Here are 9 films that contain tellurium, each with its band gap, surface energy and ionisation energy. The numbers come from calculations with PBEsol, run in Quantum ESPRESSO.

| crystal | crystal structure | film | band gap (eV) | surface energy (J/m²) | ionisation energy (eV) |
|---|---|---|---|---|---|
| Zn5Te2Se3(100) | Imm2 | 4.1 Å | 2.4 | 0.3 | 5.625 |
| Ge2TeSe(11-20) | R3m | 10.1 Å | 0.5 | 0.4 | 4.803 |
| ZnCd2Te3(11-20) | P3m1 | 4.5 Å | 2.1 | 0.2 | 5.379 |
| Zn5Te3Se2(11-20) | R3m | 8.4 Å | 1.7 | 0.3 | 5.338 |
| ZnHg4Te5(11-20) | R3m | 6.8 Å | 0.9 | 0.2 | 4.958 |
| CdPb3Te4(100) | C2/m | 21.9 Å | 0.6 | 0.4 | 4.190 |
| Cd4HgTe5(100) | Imm2 | 4.6 Å | 1.8 | 0.2 | 5.286 |
| Pb5TeSe2S2(100) | I4mm | 8.6 Å | 0.8 | 0.3 | 4.518 |
| Pb5Te4Se(110) | I4/mmm | 12.8 Å | 0.9 | 0.2 | 4.585 |

In most cases, the crystals with the higher ionisation energy also show the larger band gap. The tendency does not hold for Ge2TeSe(11-20) and Pb5TeSe2S2(100). Of the two, Ge2TeSe(11-20) has the higher ionisation energy, at 4.803 eV compared with 4.518 eV. But its band gap of 0.5 eV is smaller than the 0.8 eV of Pb5TeSe2S2(100). Crystals that contain lead number 3 here. They have a mean ionisation energy of 4.431 eV, while the others have one of 5.231 eV. Zn5Te2Se3(100) has the highest ionisation energy in the table. The lowest belongs to CdPb3Te4(100).